Point defects in crystals that contain nitrogen, calculated change in volume per atom and distance to the site's neighbours

We ran PET-OMat-S calculations in UPET 0.3.1 for 8 point defects in crystals that contain nitrogen and report their change in volume per atom and distance to the site's neighbours in the following table.

```
crystal  crystal structure                      defect  change in volume (%)  mean distance to neighbours (Å)
WN                 WC type                      25% Sb                11.087                           2.4056
Ti4AlN3           P6_3/mmc                    16.7% As                 7.884                           2.7179
GaIn7N8               P3m1                    14.3% Pb                 2.867                           2.2951
Zr4C3N                R-3m                     16.7% B                 1.370                           2.4169
ZrHfN2               P-6m2                     12.5% C                 0.976                           2.2852
ScN              rock salt                    12.5% Zr                 0.543                           2.2507
GaN            zinc blende  Al-doped, cell of 32 atoms                -0.623                           1.9096
TaNb2N3              P-6m2  Ti-doped, cell of 24 atoms                -0.907                           2.2331
```

WN with 25% Sb has the largest change in volume per atom in the table, 11.087 %, and Ti-doped TaNb2N3 the smallest, -0.907 %. In most cases, the crystal with the larger change in volume per atom also has the larger distance to the site's neighbours. An example that does not fit is WN with 25% Sb, whose change in volume per atom (11.087 %) is larger than that of Ti4AlN3 with 16.7% As (7.884 %), although its distance to the site's neighbours (2.4056 Å) is smaller than that of Ti4AlN3 with 16.7% As (2.7179 Å).